Each of the 9 crystals of four elements in this table has its volume per atom, band gap and formation energy given, calculated with vdW-DF-C09 in SIESTA.

| crystal | structure | volume per atom (Å³) | band gap (eV) | formation energy (eV/atom) |
|---|---|---|---|---|
| GeBi2Te2Se2 | R3m | 29.8 | 0.423 | −0.25 |
| GaIn2AsP2 | I-4m2 | 25.0 | 0.375 | −0.21 |
| La2Al4Ag3Au3 | Amm2 | 19.8 | 0.000 | −0.52 |
| GaIn3SbN3 | Pm | 19.2 | 0.000 | 0.04 |
| CoCuAuSn | P3m1 | 16.6 | 0.000 | 0.27 |
| Cs2MnTlH6 | Fm-3m | 16.5 | 0.000 | −0.17 |
| Ba2LaTaO6 | R-3 | 15.9 | 3.610 | −3.52 |
| Ca2ZnWO6 | P2_1/c | 11.6 | 3.111 | −2.89 |
| InSi2SbO8 | I-4m2 | 11.1 | 0.559 | −2.02 |

Crystals with a larger band gap mostly have a lower formation energy. GaIn2AsP2 and La2Al4Ag3Au3 go against this. GaIn2AsP2 has the larger band gap, 0.375 eV to 0.000 eV, while its formation energy of −0.21 eV/atom is higher than the −0.52 eV/atom of La2Al4Ag3Au3. Split the table: 3 crystals contain oxygen. Their mean band gap is 2.427 eV, against 0.133 eV for the rest.